# Outward shift of the neighbours and maximum shift of a host atom of point defects in crystals that contain oxygen: calculated values

The table lists the outward shift of the neighbours and maximum shift of a host atom of 8 point defects in crystals that contain oxygen, calculated with SevenNet-l3i5 in SevenNet.

```
crystal    crystal structure                                                                defect  mean outward shift of neighbours (Å)  max. shift of a host atom (Å)
Si3GeO8                 C2/m                            Si vacancy (site 2 of 2), cell of 35 atoms                                 0.129                           0.16
NaLiTa2O6                 R3                                   Na-on-Li antisite, cell of 40 atoms                                 0.070                           0.12
PbO2                    Pbcn                                          Pb vacancy, cell of 23 atoms                                 0.035                           0.18
LiCuO                   C2/m                     Cu-on-Li antisite (5-fold site), cell of 24 atoms                                 0.012                           0.63
MgZnO2                  R-3m                                   Mg-on-Zn antisite, cell of 64 atoms                                -0.025                           0.03
WMoO6                   P4mm  W vacancy, −1.6% biaxial strain in the (001) plane, cell of 31 atoms                                -0.077                           0.43
LiIO3                   P6_3                                           I vacancy, cell of 29 atoms                                -0.640                           1.70
AlHO2                 Pmn2_1                             O vacancy (site 2 of 2), cell of 31 atoms                                -1.117                           1.12
```

The outward shift of the neighbours ranges from -1.117 Å for the O vacancy in AlHO2 to 0.129 Å for the Si vacancy in Si3GeO8. Most crystals with a larger outward shift of the neighbours show a smaller maximum shift of a host atom. One exception is the Si vacancy in Si3GeO8 against the Mg-on-Zn antisite in MgZnO2: the Si vacancy in Si3GeO8 has the larger outward shift of the neighbours (0.129 Å against -0.025 Å), yet its maximum shift of a host atom is larger (0.16 Å against 0.03 Å).